# Longitudinal speed of sound, Poisson's ratio and shear modulus for a set of crystals of two elements

The table below lists the longitudinal speed of sound, Poisson's ratio and shear modulus of 10 crystals of two elements, calculated with r2SCAN+D3(BJ) in GPAW 26.7.0.

| crystal | longitudinal speed of sound (km/s) | Poisson's ratio | shear modulus (GPa) |
|---|---|---|---|
| CsCl (rock salt) | 2.7 | 0.323 | 6 |
| RbCl (rock salt) | 3.3 | 0.296 | 9 |
| CdSe (rock salt) | 4.2 | 0.294 | 36 |
| InP (zinc blende) | 5.0 | 0.290 | 35 |
| KCl (rock salt) | 4.2 | 0.282 | 11 |
| ZnSe (rock salt) | 4.7 | 0.278 | 44 |
| AlP (wurtzite) | 8.2 | 0.272 | 50 |
| Li2Te (antifluorite) | 4.0 | 0.210 | 20 |
| Mg2Sn (antifluorite) | 5.1 | 0.201 | 36 |
| BP (zinc blende) | 11.7 | 0.120 | 177 |

As a general tendency, a higher longitudinal speed of sound goes with a higher shear modulus in this table. Against the tendency, InP shows a higher longitudinal speed of sound than CdSe (5.0 km/s vs. 4.2 km/s), while its shear modulus is lower (35 GPa vs. 36 GPa).